### The band gaps of crystals that contain titanium

The band gaps of 8 crystals that contain titanium are listed below. They were computed with VASP, using r2SCAN. Before these calculations, the structures were relaxed with PBE. Unlike the other columns, the mean atomic mass comes from the formula alone.

```
crystal      structure  band gap (eV)  mean atomic mass (u)
Sc4ZrTi2O12        R-3           3.37                    29
ZrTiO4        I4_1/amd           3.81                    34
BaCaTi2O6         Pmm2           2.43                    37
Zr2HfTiO8           P1           3.53                    45
SmTiSO2         P4/mmm           0.00                    52
TiCo              R-3m           0.00                    53
HfTiSiC         Pmc2_1           0.00                    67
TiTaW2N4          P3m1           0.00                    82
```

Crystals with a higher mean atomic mass mostly have a smaller band gap. There are exceptions. Compare ZrTiO4 with Sc4ZrTi2O12. The mean atomic mass is higher for ZrTiO4 (34 u) than for Sc4ZrTi2O12 (29 u). Still, the band gap of ZrTiO4 is larger, at 3.81 eV against 3.37 eV. The band gap averages 3.57 eV over the 3 crystals that contain zirconium. Over the rest it averages 0.49 eV.